### Mean nearest-neighbour distance, effective electron mass and minimum direct gap of crystals of space group P4/mbm

This table contains calculated values of mean nearest-neighbour distance, effective electron mass and minimum direct gap for 6 crystals of space group P4/mbm. The calculations used PBEsol and were carried out in GPAW 26.7.0. The mean atomic mass follows from the chemical formula and is therefore not an output of the calculations.

| crystal | mean nearest-neighbour distance (Å) | electron mass (mₑ) | mean atomic mass (u) | minimum direct gap (eV) |
|---|---|---|---|---|
| Na3SiH7 | 1.890 | 0.50 | 9 | 2.20 |
| Tl3GeF7 | 2.182 | 0.50 | 74 | 3.41 |
| K3SiF7 | 2.069 | 0.54 | 25 | 6.13 |
| Rb3SiH7 | 2.059 | 0.67 | 27 | 2.82 |
| K3SiBr7 | 2.786 | 0.84 | 64 | 1.79 |
| K3SiCl7 | 2.596 | 0.99 | 36 | 3.26 |

On the whole, mean atomic mass follows mean nearest-neighbour distance. Entries with a larger mean nearest-neighbour distance mostly show a higher mean atomic mass. Compare K3SiF7 (mean nearest-neighbour distance 2.069 Å, mean atomic mass 25 u) with Rb3SiH7 (mean nearest-neighbour distance 2.059 Å, mean atomic mass 27 u). Here the crystal with the larger mean nearest-neighbour distance has the lower mean atomic mass. Mean nearest-neighbour distance ranges from 1.890 Å for Na3SiH7 to 2.786 Å for K3SiBr7.